Listed below are 10 crystals of space group P4/mmm together with their minimum optical phonon frequency and volume per atom. Each value comes from a calculation with SevenNet-l3i5 in SevenNet.

```
crystal     min. optical phonon at Γ (cm⁻¹)  volume per atom (Å³)
ZrHf2Pb3O9                           -119.6                  14.5
LaSc2BiO6                            -210.6                  13.7
Ca2ScNbO6                            -198.8                  13.3
Ba2TiRuO6                            -212.3                  13.2
Al2GaF9                                84.5                  12.7
SrTi2SnO6                            -178.1                  12.3
Co9PdPt2                              -72.8                  12.2
BaZrAl2O6                            -218.8                  10.8
BaHfAl2O6                            -202.9                  10.6
VCrN2                                -168.9                   8.8
```

In this table, the minimum optical phonon frequency and the volume per atom show no clear relation to each other. The largest volume per atom in the table belongs to ZrHf2Pb3O9 (14.5 Å³), and the smallest belongs to VCrN2 (8.8 Å³). Negative values in the phonon frequency table are the usual way of listing imaginary frequencies. Any such entry means the structure, as given, is not stable.